The table below lists density of states near the Fermi level and formation energy for 8 crystals that contain barium, all calculated with PBEsol in GPAW 26.7.0.

\begin{tabular}{lrrr}
\hline
crystal & structure & DOS within 0.2 eV of the Fermi level (states/eV per atom) & formation energy (eV/atom) \\
\hline
Ba3Sr & P6\_3/mmc & 1.61 & 0.01 \\
BaCoPdAs2 & I-4m2 & 0.80 & -0.62 \\
BaCaCu2Si2 & Pmm2 & 0.58 & -0.30 \\
BaAl2AuGe & I4mm & 0.30 & -0.59 \\
BaCuSn3 & I4mm & 0.27 & -0.45 \\
Ba2TaIrO6 & P4/mmm & 0.27 & -2.39 \\
BaTaO3 & cubic perovskite & 0.23 & -2.96 \\
Ba2BiSbO6 & P4/mmm & 0.15 & -1.98 \\
\hline
\end{tabular}

There is a general tendency for a higher density of states near the Fermi level to come with a higher formation energy. BaCoPdAs2 and BaCuSn3 don't fit this. The density of states near the Fermi level of BaCoPdAs2 is higher (0.80 states/eV per atom vs. 0.27 states/eV per atom), but its formation energy of -0.62 eV/atom is lower than the -0.45 eV/atom of BaCuSn3. Mean formation energy: -2.44 eV/atom for the 3 crystals that contain oxygen, -0.39 eV/atom for all others.

Whether all of these crystals can be made is not something these calculations tell us, and some of them exist only on paper.